**Mean nearest-neighbour distance and surface energy for a set of films with (010) faces**

This table collects mean nearest-neighbour distance and surface energy for 16 films with (010) faces, each calculated with PET-OMAD-S in UPET 0.3.1.

```
crystal          crystal structure    film  mean nearest-neighbour distance (Å)  surface energy (J/m²)
HfTi2Si3C6(010)                 Cm   9.7 Å                               1.9093                   1.86
ZrTiN(010)                    Cmmm   3.8 Å                               2.0974                   2.32
Li3AuS2(010)                  Ibam  11.2 Å                               2.3645                   0.59
PdPtSi2(010)                Pmc2_1  18.0 Å                               2.4054                   2.12
PtSi(010)                     Pnma   7.2 Å                               2.3752                   1.70
TiGeO4(010)                   Cmmm  16.3 Å                               1.8776                   1.05
AuPdSn8(010)                  C222  17.6 Å                               2.7744                   0.40
TaMo(010)                     Cmmm   9.2 Å                               2.6979                   2.74
WSiGe(010)                    Cmmm  11.9 Å                               2.5844                   1.91
Ta2AsP(010)                   Imm2   6.8 Å                               2.5050                   2.62
Al3InAs4(010)                   Cm   8.2 Å                               2.4577                   0.63
Pb2SeS(010)                   C2/m   8.4 Å                               2.7792                   0.34
Pd2SiGe(010)                P2_1/m   7.0 Å                               2.3994                   1.37
ZnCd3Se2S2(010)                 Cm   8.3 Å                               2.4199                   0.33
TiRe(010)                     Cmmm  13.7 Å                               2.6139                   2.60
GaIn2Sb3(010)                 Imm2   6.8 Å                               2.7276                   0.46
```

No clear trend links mean nearest-neighbour distance to surface energy in this set. Li3AuS2(010) and PtSi(010) have nearly the same mean nearest-neighbour distance, 2.3645 Å and 2.3752 Å, but clearly different surface energies, 0.59 J/m² and 1.70 J/m². Mean nearest-neighbour distance ranges from 1.8776 Å for TiGeO4(010) up to 2.7792 Å for Pb2SeS(010).